The table lists distance to the site's neighbours and change in volume per atom for 17 calcium-doped crystals, calculated with HSE06 in the unnamed code.

\begin{tabular}{lrrrr}
\hline
crystal & crystal structure & defect & mean distance to neighbours (Å) & change in volume (\%) \\
\hline
MgIn7 & Fm-3m & Ca-doped, cell of 32 atoms & 3.38 & 0.8 \\
SrPt2Si & P6\_222 & Ca-doped, cell of 36 atoms & 3.50 & -0.5 \\
CdS & zinc blende & Ca-doped, cell of 32 atoms & 2.69 & 1.3 \\
ZrO2 & Pca2\_1 & Ca-doped, cell of 24 atoms & 2.37 & 3.4 \\
Pd & fcc & Ca-doped, cell of 27 atoms & 2.80 & 1.9 \\
PbTe & rock salt & Ca-doped, cell of 32 atoms & 3.22 & -0.1 \\
ScNbO4 & P2/c & Ca-doped, cell of 24 atoms & 2.33 & 3.6 \\
MgTe & R3m & Ca-doped, cell of 42 atoms & 3.02 & 1.4 \\
LiNbO3 & R3c & Ca-doped, cell of 40 atoms & 2.38 & 3.2 \\
BaSi2 & P6/mmm & Ca-doped, cell of 36 atoms & 3.40 & -1.3 \\
LiO & P6\_3/mmc & Ca-doped, cell of 72 atoms & 2.26 & 3.6 \\
MgSe & wurtzite & Ca-doped, cell of 36 atoms & 2.80 & 1.7 \\
Mg2Ge & antifluorite & Ca-doped, cell of 24 atoms & 2.85 & 2.7 \\
YP5 & P2\_1/m & Ca-doped, cell of 36 atoms & 3.03 & 0.4 \\
Mg2AlAgS4 & I-42m & Ca-doped, cell of 64 atoms & 2.67 & 1.0 \\
TaC & rock salt & Ca-doped, cell of 54 atoms & 2.31 & 0.7 \\
Y4ScAs5 & I4/m & Ca-doped, cell of 40 atoms & 2.96 & 1.2 \\
\hline
\end{tabular}

Splitting the table into the 4 crystals that contain oxygen and the remainder gives mean changes in volume per atom of 3.5 % and 0.9 %, respectively. A larger change in volume per atom is mostly accompanied by a smaller distance to the site's neighbours. Ca-doped Mg2Ge and Ca-doped TaC deviate from this tendency. Ca-doped Mg2Ge has the larger change in volume per atom of the two (2.7 % against 0.7 %), yet its distance to the site's neighbours is larger than that of Ca-doped TaC (2.85 Å against 2.31 Å).